**Crystals that contain strontium: mean nearest-neighbour distance and formation energy**

Here are mean nearest-neighbour distance and formation energy for 11 crystals that contain strontium. The calculations used PET-OMAD-S and were carried out in UPET 0.3.1.

| crystal | mean nearest-neighbour distance (Å) | formation energy (eV/atom) |
|---|---|---|
| Sr3Ca4La (Im-3m) | 3.8250 | 0.09 |
| SrCa5 (C2/m) | 3.8797 | 0.01 |
| SrMg2 (I4/mmm) | 3.2732 | -0.03 |
| Sr3Al6In2CdSb3 (P31m) | 2.8025 | -0.18 |
| BaSrPd4Sb4 (C2/m) | 2.7774 | -0.79 |
| Ba3SrLi4P4 (C2/m) | 2.7893 | -0.94 |
| SrLiSb (Pnma) | 2.9739 | -0.99 |
| SrTi2SnS6 (P4/mmm) | 2.5402 | -1.16 |
| Sr2TiNbSe6 (P-3m1) | 2.7219 | -1.31 |
| SrLi4Se2I2 (P4/mmm) | 2.6786 | -1.37 |
| Sr2IBrCl2 (P-6m2) | 2.9166 | -2.09 |

The mean nearest-neighbour distance ranges from 2.5402 Å for SrTi2SnS6 to 3.8797 Å for SrCa5. Where the mean nearest-neighbour distance is larger, the formation energy is usually higher too. Sr2IBrCl2 and BaSrPd4Sb4 are one exception to this. The mean nearest-neighbour distance of Sr2IBrCl2 is larger (2.9166 Å against 2.7774 Å). Its formation energy is lower (-2.09 eV/atom against -0.79 eV/atom). A further case runs against the tendency. For SrLiSb, the mean nearest-neighbour distance is 2.9739 Å, and for Sr3Al6In2CdSb3 it is 2.8025 Å. The formation energy of SrLiSb is lower, at -0.99 eV/atom compared to -0.18 eV/atom for Sr3Al6In2CdSb3.